### Table of densities of states near the Fermi level for crystals of the NiAs type

For 6 crystals of the NiAs type I give here the densities of states near the Fermi level. The values come from my own calculations with PBEsol, run in PySCF. The structures used here had been relaxed beforehand with PBE, not with the method of the calculations themselves. I did not calculate the mean atomic mass: it follows from the formula alone.

| crystal | DOS within 0.2 eV of the Fermi level (states/eV per atom) | mean atomic mass (u) |
|---|---|---|
| PdGe | 0.40 | 90 |
| NbN | 0.20 | 53 |
| SiC | 0.11 | 20 |
| SiSn | 0.50 | 73 |
| RuSi | 0.55 | 65 |
| TiS | 0.61 | 40 |

In this table the mean atomic mass and the density of states near the Fermi level show no clear relation. I find the highest density of states near the Fermi level for TiS and the lowest for SiC, at 0.61 states/eV per atom and 0.11 states/eV per atom respectively.